Computed change in volume per atom and distance to the site's neighbours of selected point defects in crystals that contain oxygen

Listed here are 9 point defects in crystals that contain oxygen with their change in volume per atom and distance to the site's neighbours. The values were calculated with PBEsol, using VASP.

\begin{tabular}{lrrrr}
\hline
crystal & crystal structure & defect & change in volume (\%) & mean distance to neighbours (Å) \\
\hline
Sn2TiO4 & P4\_2/mbc & Bi-doped, cell of 28 atoms & 5.740 & 2.286 \\
ZnSnO3 & C2/m & In-doped, cell of 30 atoms & -0.846 & 2.169 \\
Ba2ZnTeO6 & Fm-3m & Sb-doped, cell of 40 atoms & 4.155 & 2.143 \\
Ga2CdO4 & spinel & 3.12\% N & 0.203 & 2.035 \\
ScBiO3 & R3c & Ti-doped, cell of 30 atoms & -1.771 & 2.024 \\
KLaIrO4 & I4mm & 25\% N & 1.609 & 1.930 \\
ReWO6 & P4/mbm & V-doped, cell of 32 atoms & -0.611 & 1.885 \\
Cu7AgO4 & P2/m & N-doped, cell of 24 atoms & -0.352 & 1.797 \\
Li2BeSiO4 & C222\_1 & 12.5\% F & 5.554 & 1.691 \\
\hline
\end{tabular}

Within this set, knowing the change in volume per atom of a crystal says little about its distance to the site's neighbours. At one end of the range stands Bi-doped Sn2TiO4, with a change in volume per atom of 5.740 %. At the other stands Ti-doped ScBiO3, with -1.771 %.